## Transverse speed of sound and shear modulus for crystals of space group Fd-3m

This page gathers transverse speed of sound and shear modulus for 9 crystals of space group Fd-3m. None of these numbers are measured. They come from PBEsol calculations run in VASP 6.6.1.

| crystal | transverse speed of sound (km/s) | shear modulus (GPa) |
|---|---|---|
| SnO2 | 3.122 | 54.4 |
| Ge3N4 | 5.076 | 168.2 |
| Zr3N4 | 3.799 | 84.2 |
| VW | 2.319 | 73.0 |
| Sn3N4 | 3.645 | 98.3 |
| Ta2Zn2O7 | 3.119 | 74.3 |
| Si3N4 | 7.971 | 254.7 |
| TiS2 | 3.060 | 31.4 |
| Ta2Cd2O7 | 3.246 | 87.1 |

Si3N4 comes out on top in shear modulus, at 254.7 GPa, while TiS2 sits at the bottom with 31.4 GPa. If you compare pairs of crystals, the one with the higher transverse speed of sound mostly also has the higher shear modulus. Compare SnO2 with VW: SnO2 has a higher transverse speed of sound (3.122 km/s versus 2.319 km/s), and still its shear modulus of 54.4 GPa is lower than the 73.0 GPa of VW. The mean shear modulus is 151.3 GPa for the 4 crystals that contain nitrogen and 64.0 GPa for all others. Here is a clean group trend in shear modulus, decreasing at every step: Si3N4 254.7 GPa, Ge3N4 168.2 GPa, Sn3N4 98.3 GPa.